Crystals that contain zirconium: formation energy and volume per atom

The table holds calculated formation energy and volume per atom for 7 crystals that contain zirconium. The method was SevenNet-l3i5, and the program was SevenNet. The mean atomic mass is not a calculated result. It follows from the formula.

```
crystal            mean atomic mass (u)  formation energy (eV/atom)  volume per atom (Å³)
ZrNiPt2Ge4 (Pm)                   103.8                       -0.52                 16.89
ZrHf2SnO8 (I-42m)                  57.9                       -2.96                 11.63
KLaZr2O6 (Imm2)                    45.6                       -3.14                 14.40
Zr7N4O8 (P-1)                      43.3                       -2.67                 12.73
Zr2Ti2VN5 (Imm2)                   39.9                       -1.53                 10.61
ZrTi3N4 (Pm-3m)                    36.4                       -1.69                 10.39
ZrSiO4 (P4/mmm)                    30.6                       -2.32                  9.65
```

The mean atomic mass and the volume per atom mostly rise together. A crystal with a higher mean atomic mass usually has a larger volume per atom. The trend has exceptions. One is ZrHf2SnO8. Its mean atomic mass is 57.9 u, above the 45.6 u of KLaZr2O6. But its volume per atom, 11.63 Å³, is smaller than the 14.40 Å³ of KLaZr2O6. ZrNiPt2Ge4 has the largest volume per atom in the table, 16.89 Å³. The smallest volume per atom belongs to ZrSiO4, with 9.65 Å³.